**Data brief: density, Young's modulus, elastic constant C13 and volume per atom of crystals of space group I-4**

Each row is one of 12 crystals of space group I-4. The columns give density, Young's modulus, elastic constant C13 and volume per atom. Every value was calculated with MACE-MPA-0, using MACE. These are calculated crystals. Some have not been made and exist only on paper. The calculations do not show which can be.

| crystal | density (g/cm³) | Young's modulus (GPa) | C13 (GPa) | volume per atom (Å³) |
|---|---|---|---|---|
| HfSnTe4 | 5.648 | 16.26 | 8.15 | 39.57 |
| CaCu2SnSe4 | 4.705 | 27.11 | 42.08 | 26.55 |
| Na2GaInS4 | 2.920 | 32.69 | 30.14 | 25.50 |
| BeAg2PbSe4 | 6.036 | 33.08 | 42.78 | 25.72 |
| MgZnSi2Sb4 | 4.420 | 42.57 | 40.02 | 29.72 |
| LiCdAgSiS4 | 3.618 | 46.18 | 34.71 | 22.01 |
| BeTeO4 | 3.751 | 47.49 | 25.97 | 14.80 |
| HfZn4SiO8 | 5.474 | 76.01 | 90.42 | 12.92 |
| Zn4BeSe5 | 4.939 | 76.45 | 49.25 | 22.37 |
| RbLaAu4O8 | 8.943 | 88.65 | 67.46 | 15.12 |
| YNbGe2O8 | 5.709 | 186.18 | 125.05 | 11.03 |
| Zn2AlPN4 | 4.759 | 214.99 | 130.25 | 10.68 |

The trend is positive. A higher elastic constant C13 usually comes with a higher Young's modulus. CaCu2SnSe4 goes against this trend. Its elastic constant C13 is higher than that of BeTeO4, 42.08 GPa against 25.97 GPa. Yet its Young's modulus is lower, 27.11 GPa against 47.49 GPa. For elastic constant C13, Zn2AlPN4 leads with 130.25 GPa. HfSnTe4 comes last with 8.15 GPa.